## Band gap and formation energy of crystals that contain indium

Here we consider 7 crystals that contain indium and report their band gap and formation energy, which were calculated at the r2SCAN+D3(BJ) level with GPAW. The mean atomic mass simply reflects the formula of each crystal and is not a calculated result.

| crystal | structure | band gap (eV) | mean atomic mass (u) | formation energy (eV/atom) |
|---|---|---|---|---|
| InB3P2N2 | P2_1/m | 0.0 | 30 | -0.0366 |
| Ga3InS4 | P3m1 | 1.8 | 57 | -0.7960 |
| InBiS3 | Cm | 1.5 | 84 | -0.5578 |
| In2TeSe | Pmn2_1 | 0.7 | 109 | -0.5509 |
| LiInS2 | P3m1 | 1.1 | 46 | -1.1038 |
| In5BiTe9 | Cm | 0.3 | 129 | -0.3590 |
| InBi2SbS6 | Cm | 1.3 | 85 | -0.4855 |

A higher formation energy generally goes along with a smaller band gap in this set. An example of an exception is provided by InBiS3 and LiInS2. The formation energy is higher for InBiS3 (-0.5578 eV/atom) than for LiInS2 (-1.1038 eV/atom), but the band gap is larger for InBiS3, at 1.5 eV against 1.1 eV.